Computed lattice parameter a, density and density of states near the Fermi level, crystals of the CsCl type that contain tantalum

The table gives lattice parameter a, density and density of states near the Fermi level for 7 crystals of the CsCl type that contain tantalum, calculated with PBEsol in the unnamed plane-wave code.

```
crystal,a (Å),density (g/cm³),DOS within 0.2 eV of the Fermi level (states/eV per atom)
ZrTa,3.40,11.544,1.9
TaV,3.13,12.535,1.7
TaRu,3.14,15.132,1.5
TaNb,3.28,12.927,1.4
MgTa,3.31,9.424,1.0
TaSi,3.12,11.399,0.8
TaW,3.21,18.337,0.7
```

The density ranges from 9.424 g/cm³ for MgTa to 18.337 g/cm³ for TaW. There is no clear relation between the density and the lattice parameter a in this table.